Effective hole masses of crystals of space group P2_1/m

This table contains calculated values of the effective hole masses for 9 crystals of space group P2_1/m. The calculations were made with LDA in GPAW. The crystal structures were relaxed with rev-vdW-DF2 before these calculations. The mean atomic mass is not a calculated result but follows from the formula. Some of these crystals are hypothetical, and calculations of this kind do not show whether all of them can be made.

```
crystal    mean atomic mass (u)  hole mass (mₑ)
GeSnO2                       56            0.59
SrSnO2                       60            3.14
Mo2SeS3                      61            0.87
GeSnS2                       64            0.46
Ge2SeS                       64            0.47
GeSnSeS                      76            0.27
GeSnSe2                      87            0.24
GeSnTeSe                     99            0.36
GeBiSbTe4                   131            0.06
```

The effective hole mass ranges from 0.06 mₑ for GeBiSbTe4 to 3.14 mₑ for SrSnO2. The mean atomic mass mostly decreases as the effective hole mass increases. An exception is SrSnO2: its effective hole mass is larger than that of GeSnO2 (3.14 mₑ against 0.59 mₑ), yet its mean atomic mass is higher (60 u against 56 u). Replacing one element by the next in its group gives the series GeSnO2 0.59 mₑ, GeSnS2 0.46 mₑ, GeSnSe2 0.24 mₑ. The effective hole mass decreases throughout.